Calculation setup: AM05, code VASP 6.6.1. The table gives effective hole mass and band gap for 8 crystals of three elements. Structures were not relaxed at this level but taken from an r2SCAN relaxation. Mean atomic mass is fixed by composition and is listed for reference, not as a result.

```
crystal              mean atomic mass (u)  hole mass (mₑ)  band gap (eV)
Si4Ge5Sn (I-4)                         59             0.1           0.54
MgCd3O4 (Cmc2_1)                       53             0.4           0.52
LiCu7O4 (C2/m)                         43             0.5           0.87
Cu7AgO4 (C2/m)                         51             0.7           0.48
Hf3Ge3N8 (C2)                          62             0.9           1.78
Na3SbS4 (I-43m)                        40             1.0           2.02
Rb3W2Cl9 (P6_3/mmc)                    67             1.7           1.25
LaTaO4 (P2_1/c)                        64             2.2           2.75
```

Sorting by effective hole mass roughly sorts by band gap as well, with a larger effective hole mass usually meaning a larger band gap. The tendency breaks for Cu7AgO4 and Si4Ge5Sn. Although the effective hole mass of Cu7AgO4 (0.7 mₑ) is larger than that of Si4Ge5Sn (0.1 mₑ), the band gap of Cu7AgO4 (0.48 eV) is smaller than that of Si4Ge5Sn (0.54 eV). The largest effective hole mass in the table belongs to LaTaO4 (2.2 mₑ), the smallest to Si4Ge5Sn (0.1 mₑ).